For 7 crystals of space group R-3, the minimum direct gaps were determined by calculation. The method was AK13 and the code was VASP 6.6.1. Structural relaxation was carried out beforehand at the r2SCAN level. The mean atomic mass listed in the table is obtained from the composition alone and not from the calculations.

<table>
<tr><th>crystal</th><th>minimum direct gap (eV)</th><th>mean atomic mass (u)</th></tr>
<tr><td>CaSnO3</td><td>4.7</td><td>41.36</td></tr>
<tr><td>HfCdO3</td><td>4.5</td><td>67.78</td></tr>
<tr><td>BaSnO3</td><td>4.5</td><td>60.81</td></tr>
<tr><td>SnPbO3</td><td>4.3</td><td>74.78</td></tr>
<tr><td>CdSiO3</td><td>3.7</td><td>37.70</td></tr>
<tr><td>CdSnO3</td><td>2.5</td><td>55.82</td></tr>
<tr><td>CdPbO3</td><td>0.7</td><td>73.52</td></tr>
</table>

The mean atomic mass and the minimum direct gap do not appear to be related in any systematic way here. Despite an almost identical mean atomic mass, at 74.78 u for SnPbO3 and 73.52 u for CdPbO3, the two crystals differ markedly in minimum direct gap: 4.3 eV against 0.7 eV. Values of the minimum direct gap range from 0.7 eV for CdPbO3 to 4.7 eV for CaSnO3. Averaged over the 4 crystals that contain cadmium, the minimum direct gap is 2.9 eV. For the other crystals the mean is 4.5 eV.